Outward shift of the neighbours, maximum shift of a host atom and density of states near the Fermi level, computed for point defects in crystals that contain gallium

This table covers 12 point defects in crystals that contain gallium. Their outward shift of the neighbours, maximum shift of a host atom and density of states near the Fermi level were calculated with r2SCAN using the unnamed code.

| crystal | crystal structure | defect | mean outward shift of neighbours (Å) | max. shift of a host atom (Å) | DOS within 0.4 eV of the Fermi level (states/eV per atom) |
|---|---|---|---|---|---|
| GaBSb2 | P3m1 | B vacancy (site 1 of 2), cell of 31 atoms | -0.24 | 1.461 | 0.1 |
| Ga7Pt3 | Im-3m | Ga vacancy (7-fold site), cell of 39 atoms | 0.00 | 0.361 | 0.3 |
| TiGa3 | Cu3Au type | Ga-on-Ti antisite, cell of 32 atoms | -0.01 | 0.009 | 0.5 |
| Ga3In5Ir4 | P-43m | Ga-on-In antisite (site 3 of 3), cell of 48 atoms | -0.14 | 0.143 | 0.5 |
| Sc4GaPt3 | R-3m | Sc vacancy (8-fold site), cell of 31 atoms | -0.24 | 0.771 | 0.6 |
| Nb2GaC | P6_3/mmc | C vacancy, cell of 31 atoms | -0.01 | 0.032 | 0.4 |
| Ga5Fe3Co8 | R-3m | Fe vacancy (site 1 of 2), cell of 47 atoms | -0.01 | 0.025 | 0.6 |
| Ti5Ga4 | P6_3/mcm | Ti vacancy (11-fold site), cell of 35 atoms | -0.10 | 0.452 | 0.9 |
| Ga2InAu2 | P6_3/mmc | Ga vacancy, cell of 29 atoms | 0.05 | 0.113 | 0.3 |
| Mg6GaSb | Pmm2 | Mg vacancy (site 4 of 4), cell of 31 atoms | -0.06 | 0.265 | 0.4 |
| SrGa2NiPt | P4/nmm | Ni vacancy, cell of 29 atoms | -0.07 | 0.117 | 0.5 |
| GaB6As | C2 | B vacancy (site 12 of 12), cell of 31 atoms | -0.09 | 0.669 | 0.1 |

In this set the maximum shift of a host atom is largest for the B vacancy in GaBSb2 (1.461 Å) and smallest for the Ga-on-Ti antisite in TiGa3 (0.009 Å). A larger outward shift of the neighbours goes, on the whole, with a smaller maximum shift of a host atom. Compared with the Ni vacancy in SrGa2NiPt, the Ga vacancy in Ga7Pt3 has a larger outward shift of the neighbours, 0.00 Å against -0.07 Å. Even so, its maximum shift of a host atom of 0.361 Å is larger than that of the Ni vacancy in SrGa2NiPt, 0.117 Å.